For 9 films with (001) faces we give the work function and maximum atomic spin moment. All values were computed with PBE using the unnamed plane-wave code.

<table>
<tr><th>crystal</th><th>crystal structure</th><th>film</th><th>work function (eV)</th><th>max. spin moment of an atom (μB)</th></tr>
<tr><td>HfFe2Ni2As2(001)</td><td>–</td><td>8 Å, Fe at the surface</td><td>4.29</td><td>2.57</td></tr>
<tr><td>FeNi(001)</td><td>Cccm</td><td>6.2 Å</td><td>4.25</td><td>2.93</td></tr>
<tr><td>TiAl5Co(001)</td><td>–</td><td>13 Å, Ti at the surface</td><td>3.30</td><td>0.15</td></tr>
<tr><td>Mn2Fe5Ni7(001)</td><td>–</td><td>9 Å, Mn at the surface</td><td>4.07</td><td>3.77</td></tr>
<tr><td>VO2(001)</td><td>C2/m</td><td>18.5 Å</td><td>4.72</td><td>0.97</td></tr>
<tr><td>Fe(001)</td><td>bcc</td><td>8.5 Å</td><td>3.92</td><td>2.95</td></tr>
<tr><td>MnTe2(001)</td><td>Fd-3m</td><td>10.9 Å</td><td>4.91</td><td>3.31</td></tr>
<tr><td>CrCoSi2(001)</td><td>P2_1</td><td>4.6 Å</td><td>4.05</td><td>2.47</td></tr>
<tr><td>FeSb2(001)</td><td>Pnnm</td><td>6.6 Å</td><td>4.15</td><td>2.20</td></tr>
</table>

The work function ranges from 3.30 eV for TiAl5Co(001) to 4.91 eV for MnTe2(001). Across this table, the maximum atomic spin moment gives no clear guide to the work function.